This table brings together 9 films with (11-20) faces that contain selenium and their mean nearest-neighbour distance, minimum direct gap, surface energy and ionisation energy. The numbers come from r2SCAN calculations run in the unnamed code.

| crystal | crystal structure | film | mean nearest-neighbour distance (Å) | minimum direct gap (eV) | surface energy (J/m²) | ionisation energy (eV) |
|---|---|---|---|---|---|---|
| SnPbSe2(11-20) | R-3m | 13.0 Å | 2.800 | 1.0 | 0.24 | 4.6 |
| GaCdSbSe(11-20) | R3m | 19.4 Å | 2.550 | 1.0 | 0.43 | 5.1 |
| CdHg2Te2Se(11-20) | P3m1 | 4.6 Å | 2.679 | 1.8 | 0.16 | 5.4 |
| BeCdHgSe3(11-20) | P3m1 | 8.1 Å | 2.407 | 1.7 | 0.16 | 5.9 |
| Mg2Zn3TeSe4(11-20) | R3m | 6.2 Å | 2.465 | 2.7 | 0.40 | 6.0 |
| Zn2BeSe2S(11-20) | P3m1 | 7.6 Å | 2.242 | 3.0 | 0.31 | 6.1 |
| MgZnSe2(11-20) | R3m | 12.4 Å | 2.453 | 2.7 | 0.46 | 6.2 |
| MgCdSe2(11-20) | R3m | 10.8 Å | 2.558 | 2.4 | 0.45 | 6.2 |
| Zn4SeS3(11-20) | P3m1 | 7.7 Å | 2.289 | 3.1 | 0.44 | 6.3 |

On the whole, crystals with a larger minimum direct gap also have a higher ionisation energy, though not every pair follows this. Not all crystals follow this pattern. The minimum direct gap is larger for Mg2Zn3TeSe4(11-20) (2.7 eV) than for MgCdSe2(11-20) (2.4 eV), whereas the ionisation energy of Mg2Zn3TeSe4(11-20) (6.0 eV) is lower than that of MgCdSe2(11-20) (6.2 eV). If we split the table, the 4 crystals that contain zinc come to a mean minimum direct gap of 2.9 eV, against 1.6 eV for all others.